# Crystals of space group P4mm and their elastic constant C11, elastic constant C33, mean nearest-neighbour distance and shear modulus

We calculated elastic constant C11, elastic constant C33, mean nearest-neighbour distance and shear modulus for 9 crystals of space group P4mm with PBE, using VASP 6.6.1, and put the results in the table below.

| crystal | C11 (GPa) | C33 (GPa) | mean nearest-neighbour distance (Å) | shear modulus (GPa) |
|---|---|---|---|---|
| FeNiPtMo | 417.95 | 303 | 2.60 | 108.17 |
| Hf2CdAg | 162.39 | 119 | 2.99 | 44.67 |
| HfTiPb2O6 | 243.22 | 90 | 2.05 | 44.20 |
| SrTi2PbO6 | 271.90 | 43 | 2.03 | 43.05 |
| AlCoAgPt | 218.53 | 133 | 2.58 | 31.38 |
| Pb2BrClF2 | 71.45 | 31 | 2.76 | 14.58 |
| K2Mg2BiSb | 49.69 | 31 | 3.20 | 13.65 |
| Cs2Mg2BiSb | 40.50 | 17 | 3.29 | 10.56 |
| Rb2Na2PBr | 32.18 | 19 | 3.11 | 7.26 |

In most cases, a crystal with a higher elastic constant C11 also has a higher shear modulus. It doesn't hold for SrTi2PbO6 compared with Hf2CdAg. Its elastic constant C11 is higher (271.90 GPa against 162.39 GPa), yet its shear modulus, at 43.05 GPa, is lower than that of Hf2CdAg, at 44.67 GPa. Of all the crystals listed, FeNiPtMo comes out with the highest elastic constant C11, 417.95 GPa, while Rb2Na2PBr has the lowest, 32.18 GPa.